This table gives calculated values of the maximum gap near the Fermi level and maximum atomic spin moment for 12 point defects in crystals that contain oxygen, with every calculation done in VASP at the PBE+rVV10L level. The crystal structures used here had already been relaxed with PBEsol before these calculations were carried out.

| crystal | crystal structure | defect | max. gap near the Fermi level (eV) | max. spin moment of an atom (μB) |
|---|---|---|---|---|
| LaYO3 | P3m1 | Cd-doped, cell of 30 atoms | 3.69 | 0.087 |
| ZrHfGe2O8 | I-4 | P-doped, cell of 24 atoms | 1.10 | 0.127 |
| Mg2HfSiO6 | R3 | Mg-on-Si antisite, cell of 40 atoms | 4.93 | 0.153 |
| KCuO | I4/mmm | Cu interstitial, cell of 37 atoms | 0.55 | 0.162 |
| SiGeN2O | P2_1 | 25% S | 1.12 | 0.277 |
| W3MoO12 | P4mm | 8.33% N | 0.30 | 0.291 |
| Al3InO6 | R3 | Al vacancy (site 1 of 3), cell of 39 atoms | 3.39 | 0.336 |
| Sc2AlGaO6 | R3 | Sc vacancy (site 2 of 2), cell of 39 atoms | 4.31 | 0.337 |
| KClO3 | P2_1/m | Cl vacancy, cell of 39 atoms | 2.63 | 0.340 |
| TiZnO3 | R3c | 25% Al | 2.88 | 0.414 |
| MgGaInO4 | R3m | 6.25% N | 1.31 | 0.423 |
| ZrHfSi2O8 | I-4m2 | Si vacancy (site 2 of 2), cell of 35 atoms | 3.83 | 0.706 |

At 0.706 μB, the maximum atomic spin moment of the Si vacancy in ZrHfSi2O8 is the largest in the table, whereas Cd-doped LaYO3 has the smallest maximum atomic spin moment, with 0.087 μB. Knowing the maximum gap near the Fermi level of a crystal in this table does not give a clear indication of its maximum atomic spin moment.